## A table of elastic constant C13, longitudinal speed of sound, lattice parameter a and elastic constant C44 for crystals of space group I-4m2 that contain phosphorus

For 11 crystals of space group I-4m2 that contain phosphorus, the elastic constant C13, longitudinal speed of sound, lattice parameter a and elastic constant C44 were calculated with GFN1-xTB in tblite 0.8.0, and the results are collected below.

```
crystal    C13 (GPa)  longitudinal speed of sound (km/s)  a (Å)  C44 (GPa)
B3PN2          151.3                              13.431   2.80        264
B5SbAs2P2       89.2                               7.982   3.34        135
AlGa2P3         51.8                               6.074   3.97         48
Al5AsP4         53.4                               6.743   3.93         47
Al2GaAsP2       52.9                               5.887   3.96         45
AlGa2AsP2       48.8                               5.480   4.00         45
Al2InAsP2       58.1                               5.311   4.06         38
Ga5As4P         44.1                               4.547   4.06         37
Al2In3P5        58.1                               5.334   4.14         36
AlIn2P3         58.0                               5.218   4.15         36
AlIn2AsP2       55.0                               4.670   4.16         26
```

Crystals with a higher elastic constant C44 tend to have a smaller lattice parameter a. Not every pair fits, however. Compared with Al5AsP4, AlGa2P3 has the higher elastic constant C44, 48 GPa against 47 GPa, and still its lattice parameter a of 3.97 Å is larger than the 3.93 Å of Al5AsP4. The elastic constant C44 ranges from 26 GPa for AlIn2AsP2 up to 264 GPa for B3PN2. The mean elastic constant C44 is 40 GPa for the 8 crystals that contain aluminium and 145 GPa for those that do not.